Using MACE 0.3.16 with MACE-MPA-0+D3(BJ), we calculated the lattice parameter c and volume per atom of 7 crystals of space group Cc that contain sulfur. Here are the numbers.

```
crystal  c (Å)  volume per atom (Å³)
Cu2GeS3   6.37                  17.8
SnSeS     6.53                  27.8
Zn4Se3S   6.86                  22.0
InCuSeS   6.94                  22.7
Al2S3     6.95                  21.2
Ga2S3     7.05                  21.7
In2S3     7.29                  25.0
```

Looking at the lattice parameter c, In2S3 comes out on top with 7.29 Å, and Cu2GeS3 comes last with 6.37 Å. The volume per atom and the lattice parameter c appear unrelated in this table, at least in any clear way. The series Al2S3 6.95 Å, Ga2S3 7.05 Å, In2S3 7.29 Å differs in one element only, taken further down the same group each time. The lattice parameter c goes up at each step.